### Values of band gaps in crystals that contain oxygen

For 11 crystals that contain oxygen, the table reports the band gaps as calculated with rSCAN in GPAW 26.7.0. A separate method, PBE, supplies the relaxed crystal structures used here. The formula gives the mean atomic mass directly. It is not an outcome of the calculations.

\begin{tabular}{lrrr}
\hline
crystal & structure & mean atomic mass (u) & band gap (eV) \\
\hline
InAgO & half-Heusler & 79.56 & 0.0 \\
ZnGeSn2O4 & Cm & 54.93 & 1.5 \\
NaInO & P4/mmm & 51.27 & 0.0 \\
HfSiO4 & Cmmm & 45.10 & 2.4 \\
KNbO3 & cubic perovskite & 36.00 & 1.9 \\
SnSiO4 & Cmmm & 35.13 & 2.5 \\
GeO2 & P3\_221 & 34.88 & 3.8 \\
MgMn3Cu2O8 & R-3m & 31.73 & 0.2 \\
ZrSiO4 & Cmmm & 30.55 & 1.9 \\
ZnSiO3 & R32 & 28.29 & 3.7 \\
TiO2 & P3\_221 & 26.62 & 3.8 \\
\hline
\end{tabular}

The table shows a tendency for the band gap to be smaller when the mean atomic mass is higher. One exception involves HfSiO4 and MgMn3Cu2O8. The mean atomic mass of HfSiO4 (45.10 u) exceeds that of MgMn3Cu2O8 (31.73 u), while its band gap (2.4 eV) is larger than that of MgMn3Cu2O8 (0.2 eV).